Change in volume per atom and distance to the site's neighbours of silicon-doped crystals

The 8 silicon-doped crystals in the table come with their change in volume per atom and distance to the site's neighbours. These are rigid-ion Morse results from LAMMPS.

```
crystal,crystal structure,defect,change in volume (%),mean distance to neighbours (Å)
Mg2GeO4,spinel,"Si-doped, cell of 56 atoms",-0.818,1.63
ZnGeO3,Pnma,"Si-doped, cell of 40 atoms",-0.946,1.84
SrTiO3,cubic perovskite,"Si-doped, cell of 40 atoms",-1.714,1.87
GeSnO4,Cmmm,"Si-doped, cell of 24 atoms",-1.293,1.88
Mg2GeSnO6,R3,"Si-doped, cell of 40 atoms",-0.765,1.86
GeO2,Pbcn,"Si-doped, cell of 24 atoms",-1.187,1.87
TiO2,P4_2/mnm,"Si-doped, cell of 24 atoms",-2.561,1.87
ZrTiO4,I-4m2,"Si-doped, cell of 30 atoms",-1.921,1.89
```

A larger change in volume per atom mostly goes with a smaller distance to the site's neighbours here. Si-doped GeSnO4 and Si-doped TiO2 go against this tendency. Si-doped GeSnO4 has the larger change in volume per atom (-1.293 % against -2.561 %), but its distance to the site's neighbours is larger (1.88 Å against 1.87 Å). Si-doped ZrTiO4 has the largest distance to the site's neighbours here (1.89 Å). Si-doped Mg2GeO4 has the smallest (1.63 Å).